## Table of work function and density of states near the Fermi level for films that contain zirconium

The work function and density of states near the Fermi level of 6 films that contain zirconium are listed below. They were computed with VASP 6.6.1, using rev-vdW-DF2. The geometry of each crystal was relaxed beforehand, using PBE.

```
crystal,crystal structure,film,work function (eV),DOS within 0.2 eV of the Fermi level (states/eV per atom)
ZrIr3(111),Cu3Au type,13.8 Å,4.97,0.96
Zr2SiGe(010),P2_1/m,3.9 Å,4.10,0.71
ZrTiNb2N4(010),C2/m,7.8 Å,3.72,0.58
ZrSi2(110),Fddd,11.0 Å,4.10,0.48
ZrTaCN(11-20),P3m1,9.4 Å,3.97,0.43
Zr2HfN3(100),C2/m,20.6 Å,2.68,0.35
```

As a tendency, the work function is larger in crystals whose density of states near the Fermi level is higher. This does not hold for every pair. The tendency fails for ZrTiNb2N4(010) and ZrSi2(110). Of the two, ZrTiNb2N4(010) has the higher density of states near the Fermi level, with 0.58 states/eV per atom against 0.48 states/eV per atom. But the work function of ZrTiNb2N4(010) is smaller: 3.72 eV against 4.10 eV.